Each row gives the calculated outward shift of the neighbours and maximum shift of a host atom of one of 13 copper vacancies (PBE, the unnamed code).

```
crystal     crystal structure                                                defect  mean outward shift of neighbours (Å)  max. shift of a host atom (Å)
LuCu5                   F-43m            Cu vacancy (6-fold site), cell of 23 atoms                                 -0.05                          0.061
Cu2O                    Pn-3m                          Cu vacancy, cell of 23 atoms                                 -0.08                          0.076
CuAu                  WC type                          Cu vacancy, cell of 35 atoms                                  0.02                          0.082
Al2CuIr                  Cmme                          Cu vacancy, cell of 31 atoms                                 -0.04                          0.092
ScGaCu2O4               P-3m1                          Cu vacancy, cell of 31 atoms                                  0.09                          0.103
Cu2GeSe3                   Cc            Cu vacancy (site 1 of 2), cell of 35 atoms                                 -0.08                          0.122
Be4CdCu                 F-43m                          Cu vacancy, cell of 23 atoms                                  0.00                          0.122
AlCu3                   Fm-3m  Cu vacancy (next to 4 Al and 4 Cu), cell of 31 atoms                                 -0.11                          0.141
SrCaCu10               P6/mmm            Cu vacancy (site 1 of 3), cell of 35 atoms                                 -0.02                          0.144
CuAuSnBi                 P3m1                          Cu vacancy, cell of 35 atoms                                 -0.05                          0.165
La2CuO4                  Cmce                          Cu vacancy, cell of 27 atoms                                  0.10                          0.167
Li4CuAgBi2                R3m                          Cu vacancy, cell of 31 atoms                                 -0.08                          0.354
CuBr2                       –                   Cu vacancy, sheet, cell of 35 atoms                                  0.13                          0.566
```

These data show no clear trend of maximum shift of a host atom with outward shift of the neighbours. The Cu vacancy in CuBr2 has the largest outward shift of the neighbours in the table, 0.13 Å, and the Cu vacancy in AlCu3 the smallest, -0.11 Å.